**Work function, density of states near the Fermi level and surface energy of films with (110) faces**

This table holds the work function, density of states near the Fermi level and surface energy that I calculated for 15 films with (110) faces. The calculations were done with PBEsol in SIESTA.

```
crystal	crystal structure	film	work function (eV)	DOS within 0.2 eV of the Fermi level (states/eV per atom)	surface energy (J/m²)
FeNi5(110)	Pmmm	8.0 Å	5.0	1.23	2.613
TiAl(110)	P4/mmm	11.9 Å	3.8	0.90	1.894
RhPb(110)	CsCl type	9.4 Å	4.1	0.81	0.548
LaZn2(110)	Imma	7.9 Å	2.5	0.75	1.489
ScInCu2(110)	Heusler	6.7 Å	3.9	0.64	1.688
TiVCN(110)	P4/mmm	6.2 Å	3.5	0.63	1.716
Al2NiPt(110)	P4/mmm	4.2 Å	4.9	0.60	1.720
CoNiSi4(110)	I4_1/amd	3.8 Å	4.5	0.49	1.849
WMoSi3Ge(110)	P4mm	9.1 Å	4.2	0.48	2.405
MgPd(110)	CsCl type	9.0 Å	3.8	0.40	1.361
Hf6C5(110)	C2/m	9.3 Å	2.4	0.39	3.072
Cu(110)	fcc	5.1 Å	4.3	0.35	2.405
NbC(110)	zinc blende	6.8 Å	3.7	0.33	2.243
RuSi(110)	CsCl type	12.4 Å	4.9	0.31	2.028
LiAl(110)	Fd-3m	11.2 Å	3.8	0.24	0.904
```

The largest value of work function in this set, 5.0 eV, is that of FeNi5(110). The smallest, 2.4 eV, is that of Hf6C5(110). I see no clear relation between the surface energy and the work function in this table. Although the surface energy of TiVCN(110) (1.716 J/m²) is close to that of Al2NiPt(110) (1.720 J/m²), their work functions differ clearly, at 3.5 eV and 4.9 eV. For the 3 crystals that contain nickel, the work function averages 4.8 eV. For all other crystals in the table it averages 3.7 eV.